Calculated formation energy, band gap, mean nearest-neighbour distance and density of crystals of two elements

The formation energy, band gap, mean nearest-neighbour distance and density of 7 crystals of two elements are given in the table below. None of these values is measured: each was calculated with PBEsol+D3(BJ)-ATM in the unnamed plane-wave code.

| crystal | structure | formation energy (eV/atom) | band gap (eV) | mean nearest-neighbour distance (Å) | density (g/cm³) |
|---|---|---|---|---|---|
| TaS2 | rutile | -1.05 | 0.0 | 2.395 | 7.1 |
| TaS2 | Pa-3 | -0.80 | 0.0 | 2.446 | 7.7 |
| TaS2 | P6_3/mmc | -1.23 | 0.0 | 2.447 | 7.5 |
| TaS2 | fluorite | -0.71 | 0.0 | 2.562 | 7.9 |
| RhRu3 | Cu3Au type | 0.08 | 0.0 | 2.651 | 12.8 |
| Rh3Ru | Cu3Au type | 0.04 | 0.0 | 2.654 | 12.9 |
| TiTe2 | CdI2 type | -0.73 | 0.0 | 2.716 | 7.1 |

Crystals whose density is higher mostly turn out to have a higher formation energy as well. TaS2 (P6_3/mmc) and TiTe2 are a case where the tendency fails, since TaS2 (P6_3/mmc) has the higher density (7.5 g/cm³ compared with 7.1 g/cm³) but a formation energy that is lower (-1.23 eV/atom compared with -0.73 eV/atom). Averaged over the 4 crystals that contain sulfur, the density is 7.5 g/cm³, compared with 10.9 g/cm³ for the rest.